Here you find 6 films that contain carbon. For each of them, the minimum direct gap, ionisation energy and electron affinity were calculated with HSE06@PBE in GPAW, and the table shows the results. The structures used here come from an earlier relaxation with LDA, not with the method of the present calculations.

| crystal | crystal structure | film | minimum direct gap (eV) | ionisation energy (eV) | electron affinity (eV) |
|---|---|---|---|---|---|
| Y3C2Br(11-20) | P-3m1 | 7.2 Å | 1.12 | 2.94 | 1.8 |
| NaCNO(11-20) | R3m | 3.5 Å | 6.35 | 7.58 | 1.3 |
| Al2CO(11-20) | P-6m2 | 5.1 Å | 3.46 | 5.38 | 2.6 |
| HfSiC2(11-20) | P3m1 | 8.3 Å | 2.16 | 4.17 | 2.2 |
| BaCO3(001) | Pnma | 8.9 Å | 4.89 | 5.45 | 0.6 |
| SiC(10-10) | wurtzite | 8.0 Å, H-capped | 4.29 | 5.61 | 1.7 |

Crystals with a larger minimum direct gap tend to have a smaller electron affinity. Al2CO(11-20) and Y3C2Br(11-20) go against this tendency. The minimum direct gap is 3.46 eV for Al2CO(11-20) and 1.12 eV for Y3C2Br(11-20), so it is larger for Al2CO(11-20), but the electron affinity of Al2CO(11-20) is larger: 2.6 eV compared with 1.8 eV. With 2.6 eV, the electron affinity of Al2CO(11-20) is the largest in this table. The electron affinity of BaCO3(001), 0.6 eV, is the smallest.